Survey of point defects in crystals that contain copper: distance to the site's neighbours and change in volume per atom

Each of the 15 point defects in crystals that contain copper in the table has its distance to the site's neighbours and change in volume per atom from a calculation with MACE-MPA-0, run in MACE.

<table>
<tr><th>crystal</th><th>crystal structure</th><th>defect</th><th>mean distance to neighbours (Å)</th><th>change in volume (%)</th></tr>
<tr><td>ZnCu2GeSe4</td><td>I-42m</td><td>12.5% Pb</td><td>2.875</td><td>4.861</td></tr>
<tr><td>AlCuRu</td><td>half-Heusler</td><td>Sn-doped, cell of 24 atoms</td><td>2.536</td><td>1.653</td></tr>
<tr><td>ZnCuSe2</td><td>R3m</td><td>In-doped, cell of 28 atoms</td><td>2.647</td><td>3.007</td></tr>
<tr><td>Cu2GeS3</td><td>Imm2</td><td>Cd-doped, cell of 30 atoms</td><td>2.539</td><td>3.007</td></tr>
<tr><td>InCuTe2</td><td>I-42d</td><td>Sn-doped, cell of 32 atoms</td><td>2.927</td><td>0.432</td></tr>
<tr><td>CuO</td><td>P4_2/mmc</td><td>In-doped, cell of 32 atoms</td><td>2.130</td><td>2.555</td></tr>
<tr><td>AlCuSe2</td><td>I-42d</td><td>Te-doped, cell of 32 atoms</td><td>2.586</td><td>1.567</td></tr>
<tr><td>Hf2CuSb3</td><td>P-4m2</td><td>Mg-doped, cell of 24 atoms</td><td>2.944</td><td>1.587</td></tr>
<tr><td>Cu2O</td><td>P4_2/nnm</td><td>12.5% F, +1.2% biaxial strain in the (001) plane</td><td>2.007</td><td>1.693</td></tr>
<tr><td>Al2CoCu</td><td>P4/mmm</td><td>6.25% Mn</td><td>2.682</td><td>0.034</td></tr>
<tr><td>Cu3Pd</td><td>Cu3Au type</td><td>Au-doped, cell of 32 atoms</td><td>2.661</td><td>0.636</td></tr>
<tr><td>GaCuSe2</td><td>I-42d</td><td>Ru-doped, cell of 40 atoms</td><td>2.451</td><td>0.343</td></tr>
<tr><td>LuCu5</td><td>F-43m</td><td>Zn-doped, cell of 24 atoms</td><td>2.953</td><td>0.842</td></tr>
<tr><td>VCu3Se4</td><td>P-43m</td><td>12.5% As</td><td>2.391</td><td>-0.125</td></tr>
<tr><td>Cu2ZnSnSe4</td><td>I-42m</td><td>In-doped, cell of 40 atoms</td><td>2.649</td><td>2.427</td></tr>
</table>

Of all entries, Zn-doped LuCu5 shows the largest distance to the site's neighbours and Cu2O with 12.5% F the smallest distance to the site's neighbours. Sorting by change in volume per atom leaves the distance to the site's neighbours without a recognisable pattern.